## Calculated elastic constant C12 and Poisson's ratio of crystals of two elements

For 17 crystals of two elements, the elastic constant C12 and Poisson's ratio were calculated in UPET at the PET-MAD-S 1.6 level and are listed below.

```
crystal    structure  C12 (GPa)  Poisson's ratio
WP          wurtzite      75.79            0.437
Al2Sn      CdI2 type      53.80            0.453
TiAl3         I4/mmm      77.74            0.157
LaPt2    cubic Laves     111.16            0.361
TaSi          I4_1md     164.81            0.251
Zr5As4      P6_3/mcm      73.25            0.286
SrCl2       fluorite      20.72            0.330
HgS      zinc blende      50.05            0.399
Pd3Sn     Cu3Au type     107.21            0.323
ScCu2         I4/mmm      91.86            0.316
MgO         P4_2/mnm      93.07            0.336
RuS2            Pa-3      61.07            0.220
NaSn3     Cu3Au type      31.02            0.320
Al3S4          Fd-3m      66.66            0.313
Cd3Pd     Cu3Au type      74.19            0.372
TaAs           P-62m     121.15            0.382
ZnO      zinc blende     135.55            0.377
```

There is no evident trend linking Poisson's ratio to elastic constant C12 in the data below. The highest elastic constant C12 in the table belongs to TaSi (164.81 GPa), the lowest to SrCl2 (20.72 GPa).